For 6 point defects in crystals that contain selenium, maximum gap near the Fermi level and maximum atomic spin moment were calculated with RPBE in SIESTA. The table sums up what came out. The geometries were taken as relaxed with PBEsol, a different method from the one used for these results.

| crystal | crystal structure | defect | max. gap near the Fermi level (eV) | max. spin moment of an atom (μB) |
|---|---|---|---|---|
| NaInSe2 | R-3m | As-doped, cell of 28 atoms | 1.00 | 0.296 |
| ZnSe | zinc blende | H interstitial, cell of 33 atoms | 1.47 | 0.340 |
| LaCuSeO | P4/nmm | Zr-doped, cell of 32 atoms | 1.02 | 0.524 |
| Mg3Zn3SeS5 | P3m1 | Sb-doped, cell of 48 atoms | 0.97 | 0.550 |
| InCuSe2 | I-42d | 25% Ti | 0.36 | 0.853 |
| Cr2CdSe4 | spinel | P-doped, cell of 28 atoms | 0.26 | 3.172 |

The largest maximum atomic spin moment in the table belongs to P-doped Cr2CdSe4, at 3.172 μB, and the smallest to As-doped NaInSe2, at 0.296 μB. Sorting by maximum atomic spin moment mostly sorts by maximum gap near the Fermi level in reverse: crystals with a larger maximum atomic spin moment generally show a smaller maximum gap near the Fermi level. The trend breaks for the H interstitial in ZnSe and As-doped NaInSe2. With 0.340 μB against 0.296 μB, the maximum atomic spin moment of the H interstitial in ZnSe is larger, while its maximum gap near the Fermi level of 1.47 eV is larger than the 1.00 eV of As-doped NaInSe2.